## Table of substitution energy and density of states near the Fermi level for point defects in crystals that contain niobium

Using VASP 6.6.1 with PBEsol, I obtained substitution energy and density of states near the Fermi level for 8 point defects in crystals that contain niobium. These are listed in the table.

```
crystal    crystal structure                      defect  substitution energy (eV)  DOS within 0.4 eV of the Fermi level (states/eV per atom)
TaNbAl6                 C2/m  Hg-doped, cell of 48 atoms                     1.231                                                      0.190
Nb6AlAs                 Pm-3   P-doped, cell of 32 atoms                    -0.337                                                      0.966
TiNbAlC                P-6m2  Hg-doped, cell of 32 atoms                     0.349                                                      0.349
TaNbC2                  C2/m   V-doped, cell of 32 atoms                     0.528                                                      0.355
Sr2TiNbO6               I4/m  Sc-doped, cell of 30 atoms                     1.586                                                      0.309
NbCrN                 P4/nmm   W-doped, cell of 24 atoms                     1.787                                                      0.403
TaNbMoP3                  R3   S-doped, cell of 24 atoms                     0.084                                                      0.414
Ti2NbAl3               P-3m1  Sn-doped, cell of 36 atoms                     0.202                                                      0.665
```

As a rule, the density of states near the Fermi level is lower where the substitution energy is higher, though not in every case. This does not hold for W-doped NbCrN and Hg-doped TaNbAl6. Although W-doped NbCrN has the higher substitution energy (1.787 eV against 1.231 eV), its density of states near the Fermi level of 0.403 states/eV per atom is higher than that of Hg-doped TaNbAl6, 0.190 states/eV per atom.

The defects are neutral, and their energies are for atoms exchanged with the pure elements.